## A survey of effective electron mass, Young's modulus and elastic constant C12 in crystals of space group P-43m

The table summarizes PBEsol results from the unnamed code for the effective electron mass, Young's modulus and elastic constant C12 of 15 crystals of space group P-43m.

```json
[
  {"crystal": "ZnCd3Se4", "electron mass (mₑ)": 0.059, "Young's modulus (GPa)": 48.6, "C12 (GPa)": 47.93},
  {"crystal": "Al4SbAs3", "electron mass (mₑ)": 0.148, "Young's modulus (GPa)": 91.8, "C12 (GPa)": 49.94},
  {"crystal": "Mg3ZnSe4", "electron mass (mₑ)": 0.164, "Young's modulus (GPa)": 46.5, "C12 (GPa)": 44.48},
  {"crystal": "Al4Sb3As", "electron mass (mₑ)": 0.170, "Young's modulus (GPa)": 78.8, "C12 (GPa)": 43.06},
  {"crystal": "Zn3BeS4", "electron mass (mₑ)": 0.228, "Young's modulus (GPa)": 103.9, "C12 (GPa)": 65.86},
  {"crystal": "B4PN3", "electron mass (mₑ)": 0.348, "Young's modulus (GPa)": 611.0, "C12 (GPa)": 144.32},
  {"crystal": "Ge3C5", "electron mass (mₑ)": 0.353, "Young's modulus (GPa)": 429.4, "C12 (GPa)": 129.31},
  {"crystal": "Be4Se3O", "electron mass (mₑ)": 0.374, "Young's modulus (GPa)": 161.9, "C12 (GPa)": 66.10},
  {"crystal": "ZnBe3Se4", "electron mass (mₑ)": 0.414, "Young's modulus (GPa)": 112.3, "C12 (GPa)": 54.65},
  {"crystal": "Au4SO", "electron mass (mₑ)": 0.500, "Young's modulus (GPa)": 8.9, "C12 (GPa)": 99.07},
  {"crystal": "Hf4PdPt3Ge4", "electron mass (mₑ)": 0.831, "Young's modulus (GPa)": 168.7, "C12 (GPa)": 130.37},
  {"crystal": "Zr4PdPt3Ge4", "electron mass (mₑ)": 0.919, "Young's modulus (GPa)": 167.2, "C12 (GPa)": 123.48},
  {"crystal": "TaCu3Se4", "electron mass (mₑ)": 1.068, "Young's modulus (GPa)": 62.0, "C12 (GPa)": 16.94},
  {"crystal": "TaCu3S4", "electron mass (mₑ)": 1.236, "Young's modulus (GPa)": 69.5, "C12 (GPa)": 15.26},
  {"crystal": "Na3VTe4", "electron mass (mₑ)": 2.494, "Young's modulus (GPa)": 4.0, "C12 (GPa)": 2.75}
]
```

The elastic constant C12 and the Young's modulus tend to rise together, with a higher elastic constant C12 generally accompanied by a higher Young's modulus. Still, there are departures from the trend, such as Au4SO and Al4Sb3As. Here Au4SO has the higher elastic constant C12, at 99.07 GPa against 43.06 GPa, while its Young's modulus is lower, at 8.9 GPa against 78.8 GPa.